**Progress table: volume per atom and elastic constant C13 of crystals that contain nitrogen**

I have now computed volume per atom and elastic constant C13 for 9 crystals that contain nitrogen with PET-OMat-S+D3(BJ), running UPET, and the results are collected in the following table.

```
crystal            volume per atom (Å³)  C13 (GPa)
Al3Ga4InN8 (R-3m)                 9.495       91.2
Sc2AlIn2N5 (R3m)                 11.220       90.8
In4AsP2N (R3m)                   23.679       41.5
Sc2AlN3 (R3)                     12.257      121.1
ZnCdNCl (P3m1)                   19.962       20.4
Ge3N4 (P6_3/m)                   12.491       84.9
YScIn2N4 (R3m)                   12.744       90.7
B2PN (P-6m2)                     12.940       -7.8
In6As5N (P31m)                   25.918       34.3
```

Sc2AlN3 comes out with the highest elastic constant C13 in the table, 121.1 GPa, while the lowest elastic constant C13, -7.8 GPa, belongs to B2PN. I see a general tendency for a higher elastic constant C13 to go with a smaller volume per atom. I note an exception in In4AsP2N compared with B2PN: its elastic constant C13 is higher (41.5 GPa versus -7.8 GPa), while its volume per atom is larger (23.679 Å³ versus 12.940 Å³).